For 6 crystals of space group P4/mmm, we calculated the Fermi velocity and density of states near the Fermi level with LDA in FLEUR, and the results are collected below. The geometries used here come from an earlier relaxation with PBEsol. The mean atomic mass is not a calculated result. It follows directly from the chemical formula.

| crystal | mean atomic mass (u) | mean Fermi velocity (×10⁵ m/s) | DOS within 0.2 eV of the Fermi level (states/eV per atom) |
|---|---|---|---|
| HfNbCN | 74.35 | 8.01 | 0.349 |
| Ti2ZnAg | 67.25 | 3.00 | 1.303 |
| Mn2ZnAl | 50.56 | 3.52 | 0.745 |
| MnGa | 62.33 | 4.79 | 0.517 |
| Cu2PtW | 126.50 | 2.79 | 1.195 |
| Ti2CoCu | 54.55 | 2.44 | 1.308 |

- The density of states near the Fermi level ranges from 0.349 states/eV per atom for HfNbCN up to 1.308 states/eV per atom for Ti2CoCu.
- Broadly speaking, crystals whose Fermi velocity is higher mostly have a lower density of states near the Fermi level.
- Comparing Ti2ZnAg and Cu2PtW shows an exception. The Fermi velocity is higher for Ti2ZnAg (3.00 ×10⁵ m/s) than for Cu2PtW (2.79 ×10⁵ m/s). The density of states near the Fermi level, however, is higher for Ti2ZnAg (1.303 states/eV per atom) than for Cu2PtW (1.195 states/eV per atom).